Computed densities of states near the Fermi level for crystals that contain indium

Calculations with PBEsol, carried out in GPAW, provide the densities of states near the Fermi level of the 10 crystals that contain indium listed in the table below. The mean atomic mass listed in the table is not a result of the calculations but follows directly from the chemical formula.

```
crystal          structure  mean atomic mass (u)  DOS within 0.2 eV of the Fermi level (states/eV per atom)
Li2MgIn            Heusler                 38.25                                                        0.3
In2Co3S2              R-3m                 67.22                                                        0.7
AlInCu        half-Heusler                 68.45                                                        0.3
InCuSeS               P3m1                 72.35                                                        0.2
HfIn3N4              Pm-3m                 72.37                                                        0.3
InP                 I4/mcm                 72.90                                                        0.5
YInCu2             Heusler                 82.70                                                        0.3
In2Ag2SnSb           P-4m2                114.31                                                        0.4
GaInBiSb               R3m                128.82                                                        0.1
In2Au3Pd2Sn3          P2/m                138.95                                                        0.4
```

There is no evident relation in this table between the density of states near the Fermi level of a crystal and its mean atomic mass. Among these crystals, the density of states near the Fermi level is highest for In2Co3S2 (0.7 states/eV per atom) and lowest for GaInBiSb (0.1 states/eV per atom).